Mean nearest-neighbour distance, formation energy and density of crystals that contain titanium

For 10 crystals that contain titanium, we calculated the mean nearest-neighbour distance, formation energy and density with SevenNet-0, using SevenNet 0.13.0, and collect the results here. Mean atomic mass is set by the formula alone and is not a calculated quantity.

| crystal | mean nearest-neighbour distance (Å) | mean atomic mass (u) | formation energy (eV/atom) | density (g/cm³) |
|---|---|---|---|---|
| HfTiO (P2/c) | 2.165 | 81 | −1.872 | 9.9 |
| TiTaO4 (Cmmm) | 2.017 | 49 | −2.897 | 7.1 |
| ZrTiN2 (Pmmn) | 2.179 | 42 | −1.717 | 6.3 |
| Ti2Se (CdI2 type) | 2.572 | 58 | −0.719 | 5.4 |
| TiNbAl2 (I-4m2) | 2.744 | 49 | −0.346 | 4.8 |
| ZrTi3O8 (Pmmm) | 1.982 | 30 | −3.090 | 4.4 |
| Ti3SiO8 (C2/m) | 1.865 | 25 | −2.916 | 4.2 |
| Ti2AlC (P6_3/mmc) | 2.306 | 34 | −0.781 | 4.0 |
| Ti2CuS4 (spinel) | 2.313 | 41 | −1.176 | 3.8 |
| TiSi2C3 (P3m1) | 1.924 | 23 | −0.262 | 3.4 |

Of all entries, HfTiO has the highest density, at 9.9 g/cm³, and TiSi2C3 the lowest, at 3.4 g/cm³. Crystals with a higher mean atomic mass tend to have a higher density as well.

Ti2CuS4 runs against this trend: its mean atomic mass is higher than that of ZrTi3O8 (41 u against 30 u), yet its density, at 3.8 g/cm³, is lower than the 4.4 g/cm³ of ZrTi3O8. More room per atom explains why Ti2CuS4 is less dense than ZrTi3O8 despite its heavier atoms. The volume per atom is 17.98 Å³ for Ti2CuS4 and 11.39 Å³ for ZrTi3O8. Taken as a group, the 4 crystals that contain oxygen have a mean density of 6.4 g/cm³, while the others have one of 4.6 g/cm³.